The density, formation energy and transverse speed of sound of 14 crystals of four elements fill the table below. None of these numbers is measured. MACE 0.3.16 computes them all with MACE-MPA-0.

```
crystal      structure  density (g/cm³)  formation energy (eV/atom)  transverse speed of sound (km/s)
Si4Ge4Sn3Pb         Cm             5.09                      0.1328                              2.14
In5AsP3N           R3m             5.04                     -0.0811                              2.30
Fe6Ni2As3P          Pm             8.02                     -0.2046                              2.29
AlGa3Sb3As        Amm2             4.98                     -0.2054                              2.29
MnCoRhGe         F-43m             9.17                     -0.3227                              2.41
Ti2Cr6CN3           C2             6.25                     -0.5158                              3.42
Al8CoNi4Cu        P2/m             5.10                     -0.5430                              3.93
Ca2CdC3N6         C2/m             2.97                     -0.6667                              2.80
TaNb4C2N3        P-6m2             9.13                     -0.6887                              3.68
Zr2VCN2           I4mm             6.50                     -1.1719                              4.53
Sr2NbRuO6       P4/mmm             5.86                     -2.4840                              3.34
SrGaBO4           Pnma             4.57                     -2.5987                              3.36
Na2TaNbO6         P4mm             5.35                     -2.6820                              3.46
RbHf2InO6       P4/mmm             7.06                     -2.7242                              3.12
```

The table shows an opposing tendency: a higher transverse speed of sound usually goes with a lower formation energy. With a transverse speed of sound of 3.93 km/s, Al8CoNi4Cu outranks RbHf2InO6 at 3.12 km/s. Its formation energy, however, comes out higher: -0.5430 eV/atom for Al8CoNi4Cu against -2.7242 eV/atom for RbHf2InO6. A further counterexample comes from TaNb4C2N3 and SrGaBO4. TaNb4C2N3 carries the higher transverse speed of sound (3.68 km/s against 3.36 km/s), and still its formation energy comes out higher, at -0.6887 eV/atom compared with -2.5987 eV/atom for SrGaBO4. The highest transverse speed of sound belongs to Zr2VCN2 (4.53 km/s) and the lowest to Si4Ge4Sn3Pb (2.14 km/s).